## Table: maximum zone-centre phonon frequency without LO shift, shear modulus and elastic constant C11 for crystals of space group I4/mmm

Below are 12 crystals of space group I4/mmm with their maximum zone-centre phonon frequency without LO shift, shear modulus and elastic constant C11, as calculated in SevenNet 0.13.0 with SevenNet-0.

```
crystal,"max. phonon at Γ, no LO shift (cm⁻¹)",shear modulus (GPa),C11 (GPa)
K2CaH4,1356,13.4,53.81
K2CdH4,1176,12.7,33.31
Li3SbO4,649,69.2,226.10
Hf2Ta5C7,621,136.3,478.64
Sc2SeO2,535,21.0,193.79
Sr2Ti2P2OF2,438,39.6,205.33
Co2PdSi6,382,15.0,160.50
CoNi8,284,80.8,353.64
Sr4Sb2O,282,15.8,75.53
Cs2Sn2BrCl5,242,6.7,30.16
Mg2Ag,233,15.4,63.05
Pd2Pt3,158,51.0,306.99
```

In terms of elastic constant C11, Cs2Sn2BrCl5 sits at the low end with 30.16 GPa and Hf2Ta5C7 at the high end with 478.64 GPa. There is a rough trend that the elastic constant C11 is higher where the shear modulus is higher. Li3SbO4 and Pd2Pt3 go the other way. Although the shear modulus of Li3SbO4 (69.2 GPa) is higher than that of Pd2Pt3 (51.0 GPa), the elastic constant C11 of Li3SbO4 (226.10 GPa) is lower than that of Pd2Pt3 (306.99 GPa).